## Crystals that contain zinc and their calculated volume per atom and formation energy

All volume per atom and formation energy values for the 9 crystals that contain zinc below were calculated in VASP at the PBEsol level.

```json
[
  {"crystal": "ZnCdSiTe4 (Ama2)", "volume per atom (Å³)": 31.375, "formation energy (eV/atom)": -0.206},
  {"crystal": "Zn4TeSeS2 (P3m1)", "volume per atom (Å³)": 22.114, "formation energy (eV/atom)": -0.619},
  {"crystal": "ZnCd5Se6 (P-3m1)", "volume per atom (Å³)": 21.688, "formation energy (eV/atom)": -0.449},
  {"crystal": "Zn4Se3S (P-43m)", "volume per atom (Å³)": 21.584, "formation energy (eV/atom)": -0.696},
  {"crystal": "LaZnPt2 (P6_3/mmc)", "volume per atom (Å³)": 18.400, "formation energy (eV/atom)": -0.912},
  {"crystal": "Zn2In3CdPt2 (I4mm)", "volume per atom (Å³)": 17.906, "formation energy (eV/atom)": -0.183},
  {"crystal": "Zn3GaNi3Pb (Amm2)", "volume per atom (Å³)": 13.881, "formation energy (eV/atom)": 0.015},
  {"crystal": "Ca3ZnO4 (Cmmm)", "volume per atom (Å³)": 12.605, "formation energy (eV/atom)": -2.597},
  {"crystal": "ZrZnNi4 (F-43m)", "volume per atom (Å³)": 12.438, "formation energy (eV/atom)": -0.439}
]
```

No evident connection between the volume per atom and the formation energy emerges from these data. Among the entries, ZnCdSiTe4 has the largest volume per atom at 31.375 Å³, while ZrZnNi4 has the smallest, at 12.438 Å³. Ca3ZnO4 and ZrZnNi4 have nearly the same volume per atom, 12.605 Å³ and 12.438 Å³, but clearly different values of the formation energy, -2.597 eV/atom and -0.439 eV/atom.